We calculated the density of states near the Fermi level and Fermi velocity of 8 crystals that contain tantalum with WC, using FLEUR, and collected the results in the table below. Before the calculations, each structure was relaxed with PBEsol. Unlike the other columns, the mean atomic mass needs no calculation. The formula gives it.

| crystal | DOS within 0.2 eV of the Fermi level (states/eV per atom) | mean Fermi velocity (×10⁵ m/s) | mean atomic mass (u) |
|---|---|---|---|
| TaCrC2 (R-3m) | 0.55 | 3.525 | 64.2 |
| TaMoC2 (R-3m) | 0.44 | 5.886 | 75.2 |
| TiTaC (R3m) | 0.67 | 3.593 | 80.3 |
| TaSiGe2 (R3m) | 0.65 | 2.897 | 88.6 |
| HfTaCN (P3m1) | 0.20 | 4.994 | 96.4 |
| Ta2C (CdI2 type) | 0.24 | 4.192 | 124.6 |
| TaNbW2 (P2/m) | 0.67 | 6.009 | 160.4 |
| TaW2Mo (P2/m) | 0.38 | 7.786 | 161.1 |

Sorting by Fermi velocity leaves the density of states near the Fermi level scattered without a visible pattern.